Below are energy above the bulk and band gap of 9 sheets that contain hydrogen, calculated with PBE+D3(BJ) using Quantum ESPRESSO.

| crystal | form | energy above the bulk (J/m²) | band gap (eV) |
|---|---|---|---|
| H6CNF | single layer | 0.3 | 4.9 |
| AlHO2 | 3 layers | 1.1 | 4.5 |
| SrH4O3 | 2 layers | 1.1 | 4.1 |
| Na2SnH6O6 | single layer | 0.5 | 3.9 |
| CaH2O2 | single layer | 0.5 | 3.7 |
| HC | 4 layers | 0.2 | 3.5 |
| MgH2O2 | 5 layers | 0.6 | 3.3 |
| Ga3P3H2 | single layer | 0.3 | 1.4 |
| Li3AuH4O4 | 2 layers | 1.2 | 0.2 |

Across these crystals, knowing the band gap says little about the energy above the bulk. Band gap ranges from 0.2 eV for Li3AuH4O4 up to 4.9 eV for H6CNF.